Elastic constant C13, refractive index at 589 nm and refractive index at 193 nm of crystals of space group P4/mmm

Below are elastic constant C13, refractive index at 589 nm and refractive index at 193 nm of 6 crystals of space group P4/mmm. We calculated them with VASP 6.6.1 at the PBEsol level.

```
crystal    C13 (GPa)  refractive index at 589 nm  refractive index at 193 nm
Ba2HfNbO6         95                       1.875                         2.7
TaAlPb2O6        118                       2.861                         1.9
Ca6SiSnO2         30                       3.749                         1.2
CsZn4AsN2         24                       3.831                         1.4
CaMg2SbN          29                       3.985                         1.3
CaMg2BiN          29                       4.211                         1.3
```

Crystals with a higher elastic constant C13 mostly have a lower refractive index at 589 nm. CaMg2BiN breaks the pattern when set beside CsZn4AsN2. Its elastic constant C13 is higher (29 GPa against 24 GPa). Its refractive index at 589 nm, however, is higher (4.211 against 3.831). The elastic constant C13 ranges from 24 GPa for CsZn4AsN2 to 118 GPa for TaAlPb2O6. The 3 crystals that contain oxygen have a mean elastic constant C13 of 81 GPa. The others average 27 GPa.